Here you find 6 crystals of space group P2_1/c that contain selenium, each with its band gap, volume per atom and effective hole mass. These numbers come from PBE calculations run in VASP 6.6.1.

```
crystal,band gap (eV),volume per atom (Å³),hole mass (mₑ)
LaAgTeSe,0.7,27.148,0.3
MgBeSe4,1.3,20.079,0.4
SnPSe3,1.3,27.234,0.8
GePSe3,1.4,26.255,1.0
BaPSe3,2.2,30.116,1.1
SiPSe3,1.3,26.966,1.5
```

The band gap does not follow the volume per atom in any clear way in this set. The series SiPSe3 26.966 Å³, GePSe3 26.255 Å³, SnPSe3 27.234 Å³ shows no steady trend in the volume per atom as the element moves down the group. Of all crystals here, MgBeSe4 comes out with the smallest volume per atom, 20.079 Å³. At the other end is BaPSe3, with 30.116 Å³.